The numbers below are calculated, not measured. They give elastic constant C33, elastic constant C12 and elastic constant C13 for 14 crystals of space group I4/mmm, from PET-OMAD-S runs in UPET.

```json
[
  {"crystal": "RbN2", "C33 (GPa)": 93.0, "C12 (GPa)": 16, "C13 (GPa)": -1.0},
  {"crystal": "Na", "C33 (GPa)": 8.7, "C12 (GPa)": 8, "C13 (GPa)": 7.8},
  {"crystal": "La2Bi", "C33 (GPa)": 84.3, "C12 (GPa)": 23, "C13 (GPa)": 30.4},
  {"crystal": "Cd2SnSe3", "C33 (GPa)": 124.8, "C12 (GPa)": 58, "C13 (GPa)": 35.3},
  {"crystal": "TiAl3", "C33 (GPa)": 202.2, "C12 (GPa)": 79, "C13 (GPa)": 42.5},
  {"crystal": "Zn3Te2Se", "C33 (GPa)": 112.4, "C12 (GPa)": 67, "C13 (GPa)": 43.3},
  {"crystal": "BaCaPd4Sb4", "C33 (GPa)": 125.4, "C12 (GPa)": 53, "C13 (GPa)": 51.5},
  {"crystal": "Bi4Sb", "C33 (GPa)": 64.6, "C12 (GPa)": 57, "C13 (GPa)": 56.1},
  {"crystal": "Ti2Cd", "C33 (GPa)": 156.3, "C12 (GPa)": 36, "C13 (GPa)": 60.6},
  {"crystal": "ZrCd3", "C33 (GPa)": 87.2, "C12 (GPa)": 56, "C13 (GPa)": 74.5},
  {"crystal": "LuAu2", "C33 (GPa)": 216.2, "C12 (GPa)": 96, "C13 (GPa)": 80.5},
  {"crystal": "CaNi2Si2", "C33 (GPa)": 169.1, "C12 (GPa)": 41, "C13 (GPa)": 86.9},
  {"crystal": "HfNi2Si2", "C33 (GPa)": 254.6, "C12 (GPa)": 125, "C13 (GPa)": 148.6},
  {"crystal": "NbW4", "C33 (GPa)": 391.6, "C12 (GPa)": 195, "C13 (GPa)": 191.8}
]
```

Na has the lowest elastic constant C33 here, 8.7 GPa. At the other end is NbW4, with 391.6 GPa. There is a rough trend. A higher elastic constant C33 mostly comes with a higher elastic constant C12. Compare Ti2Cd with Bi4Sb. Ti2Cd has a higher elastic constant C33 (156.3 GPa against 64.6 GPa). Its elastic constant C12, though, is lower: 36 GPa against 57 GPa.